**Shear modulus and elastic constant C44 across a set of crystals that contain aluminium**

The table below gives the shear modulus and elastic constant C44 of 9 crystals that contain aluminium, calculated with LDA in VASP. One column is not a result of the calculations at all: the mean atomic mass is given by the formula.

| crystal | structure | mean atomic mass (u) | shear modulus (GPa) | C44 (GPa) |
|---|---|---|---|---|
| Al3InN4 | Pm-3m | 31 | 176.93 | 232.23 |
| AlN | wurtzite | 20 | 123.84 | 115.62 |
| Al2CoRu | P4/mmm | 53 | 121.07 | 137.25 |
| La2ScAlO6 | P4/mmm | 45 | 111.88 | 88.75 |
| Al5AgWMo | P4/mmm | 65 | 95.90 | 95.10 |
| AlCuRh2 | P4/mmm | 74 | 92.35 | 138.99 |
| AlIn3O6 | R3 | 47 | 81.87 | 77.49 |
| Al2Ga2InAs5 | R3m | 68 | 38.94 | 34.19 |
| Al3InSb4 | P-4m2 | 85 | 27.60 | 35.39 |

As a rule, the crystals with a higher mean atomic mass have a lower shear modulus, though the rule is not strict. The tendency does not hold everywhere. Take Al5AgWMo and AlIn3O6: Al5AgWMo has the higher mean atomic mass, 65 u against 47 u, but its shear modulus of 95.90 GPa is higher than the 81.87 GPa of AlIn3O6. The highest shear modulus in the table belongs to Al3InN4, at 176.93 GPa, and the lowest to Al3InSb4, at 27.60 GPa.